For 9 crystals that contain nickel, I calculated density and volume per atom with vdW-DF-cx in SIESTA 5.4.2, and the table collects them. Mean atomic masses are taken from the formulas rather than calculated.

| crystal | density (g/cm³) | volume per atom (Å³) | mean atomic mass (u) |
|---|---|---|---|
| NiIrMo6 (Pm-3) | 11.61 | 14.78 | 103.3 |
| NiPdIr2Ge4 (Pm) | 11.36 | 15.35 | 105.0 |
| NiCu3 (Cu3Au type) | 9.35 | 11.07 | 62.3 |
| FeNi (P4/mmm) | 8.80 | 10.80 | 57.3 |
| In3Ni (C2/m) | 8.01 | 20.89 | 100.8 |
| NiGe2 (Cmce) | 7.50 | 15.06 | 68.0 |
| NiSi (P4/mmm) | 6.37 | 11.31 | 43.4 |
| NiCuO2 (C2/m) | 6.28 | 10.20 | 38.6 |
| Na2NiF6 (Fm-3m) | 3.29 | 12.26 | 24.3 |

There is a tendency for mean atomic mass and volume per atom to rise together: where the mean atomic mass is higher, the volume per atom is usually larger too. Not every crystal follows the trend. For FeNi the mean atomic mass is 57.3 u, higher than the 24.3 u of Na2NiF6, and still its volume per atom (10.80 Å³) is smaller than that of Na2NiF6 (12.26 Å³). In3Ni has the largest volume per atom here (20.89 Å³), and NiCuO2 the smallest (10.20 Å³).